Elemental crystals: elastic constant C44, elastic constant C33 and mean nearest-neighbour distance

Below are the elastic constant C44, elastic constant C33 and mean nearest-neighbour distance of 13 elemental crystals. All values were calculated at the SevenNet-l3i5 level with SevenNet.

| crystal | C44 (GPa) | C33 (GPa) | mean nearest-neighbour distance (Å) |
|---|---|---|---|
| Na (I4/mmm) | 4 | 5.9 | 3.63 |
| Te (P3_121) | 15 | 44.3 | 2.88 |
| Sc (hcp) | 38 | 103.8 | 3.23 |
| Al (hcp) | 14 | 79.7 | 2.83 |
| Pd (hcp) | 39 | 256.6 | 2.79 |
| Sn (I4/mmm) | 1 | 61.4 | 3.33 |
| Y (hcp) | 15 | 63.1 | 3.55 |
| Ti (hcp) | 24 | 143.4 | 2.87 |
| Be (hcp) | 67 | 210.5 | 2.23 |
| Tc (hcp) | 52 | 397.7 | 2.73 |
| Au (I4/mmm) | 22 | 217.9 | 2.87 |
| Cu (P6_3/mmc) | 40 | 246.0 | 2.55 |
| Ca (I4/mmm) | 11 | 19.8 | 3.79 |

The elastic constant C44 and the elastic constant C33 broadly rise together. Crystals with a higher elastic constant C44 mostly also have a higher elastic constant C33. Compare Be with Pd. The elastic constant C44 is 67 GPa for Be and 39 GPa for Pd, so it is higher for Be, yet the elastic constant C33 of Be, 210.5 GPa, is lower than the 256.6 GPa of Pd. The elastic constant C33 ranges from 5.9 GPa for Na to 397.7 GPa for Tc.